Calculated density, band gap and mean nearest-neighbour distance for crystals that contain hafnium

Below are the density, band gap and mean nearest-neighbour distance of 15 crystals that contain hafnium. All values come from PBEsol calculations run in VASP.

\begin{tabular}{lrrr}
\hline
crystal & density (g/cm³) & band gap (eV) & mean nearest-neighbour distance (Å) \\
\hline
CaHfAl2O6 (Imm2) & 6.19 & 4.145 & 1.933 \\
HfAl4Si2GeO14 (Cm) & 4.45 & 3.865 & 1.724 \\
Hf4Si2GeSnO16 (P-4m2) & 7.34 & 3.677 & 1.796 \\
ZrHfTi2O8 (P2\_1) & 6.10 & 2.747 & 1.952 \\
HfSi2GeO8 (Cmm2) & 6.44 & 2.629 & 1.821 \\
Hf2Pb3O7 (I4/mmm) & 10.31 & 2.026 & 2.176 \\
HfZnCu2S4 (I-42m) & 5.39 & 1.239 & 2.301 \\
HfPbN2 (P4/nmm) & 10.89 & 0.610 & 2.115 \\
SrHfSb6 (P4/mmm) & 7.92 & 0.000 & 3.184 \\
ZrHfCo3NiSi4 (P2) & 7.82 & 0.000 & 2.345 \\
HfTi4C2N3 (R3m) & 7.23 & 0.000 & 2.138 \\
Hf3Nb4C3N4 (Cm) & 10.63 & 0.000 & 2.203 \\
HfCuSn (P6\_3mc) & 11.15 & 0.000 & 2.667 \\
HfPt2 (I4/mmm) & 18.76 & 0.000 & 2.770 \\
HfCrC2 (P4/mmm) & 10.06 & 0.000 & 2.152 \\
\hline
\end{tabular}

The mean nearest-neighbour distance mostly decreases as the band gap increases, with some exceptions. HfZnCu2S4 is an exception to this: its band gap is larger than that of HfTi4C2N3 (1.239 eV against 0.000 eV), yet its mean nearest-neighbour distance is larger (2.301 Å against 2.138 Å). Crystals that contain oxygen, 6 in total, average 3.181 eV in band gap, compared with 0.205 eV for the remaining ones.